# Outward shift of the neighbours, defect formation energy and maximum shift of a host atom for a set of point defects in crystals that contain barium

The table lists the outward shift of the neighbours, defect formation energy and maximum shift of a host atom of 10 point defects in crystals that contain barium. All values were calculated with PBE in Quantum ESPRESSO.

<table>
<tr><th>crystal</th><th>crystal structure</th><th>defect</th><th>mean outward shift of neighbours (Å)</th><th>defect formation energy (eV)</th><th>max. shift of a host atom (Å)</th></tr>
<tr><td>BaHg</td><td>CsCl type</td><td>Ba vacancy, cell of 31 atoms</td><td>0.1</td><td>0.6</td><td>0.17</td></tr>
<tr><td>Ba3C</td><td>P6_3/mcm</td><td>Ba vacancy, cell of 23 atoms</td><td>0.4</td><td>1.3</td><td>0.43</td></tr>
<tr><td>BaCa2PbO</td><td>P4/mmm</td><td>Ba vacancy, cell of 29 atoms</td><td>0.0</td><td>1.6</td><td>0.60</td></tr>
<tr><td>BaAlGe</td><td>P-6m2</td><td>Ge vacancy, cell of 23 atoms</td><td>-0.1</td><td>2.3</td><td>0.12</td></tr>
<tr><td>Ba2CuSeO2</td><td>P4/mmm</td><td>Ba vacancy, cell of 23 atoms</td><td>0.1</td><td>6.1</td><td>0.24</td></tr>
<tr><td>Ba2ScTaO6</td><td>P4/mmm</td><td>Ba vacancy, cell of 29 atoms</td><td>0.1</td><td>8.0</td><td>0.12</td></tr>
<tr><td>Ba2YNbO6</td><td>Fm-3m</td><td>Ba vacancy, cell of 29 atoms</td><td>0.1</td><td>8.1</td><td>0.14</td></tr>
<tr><td>BaTiO3</td><td>R3m</td><td>Ba vacancy, cell of 34 atoms</td><td>0.0</td><td>8.6</td><td>0.10</td></tr>
<tr><td>BaSnO3</td><td>cubic perovskite</td><td>Sn vacancy, cell of 39 atoms</td><td>0.1</td><td>9.7</td><td>0.13</td></tr>
<tr><td>BaHf2PbO6</td><td>Pmm2</td><td>Hf vacancy, cell of 29 atoms</td><td>0.1</td><td>14.7</td><td>0.98</td></tr>
</table>

In this set, the defect formation energy does not follow the maximum shift of a host atom in any clear way.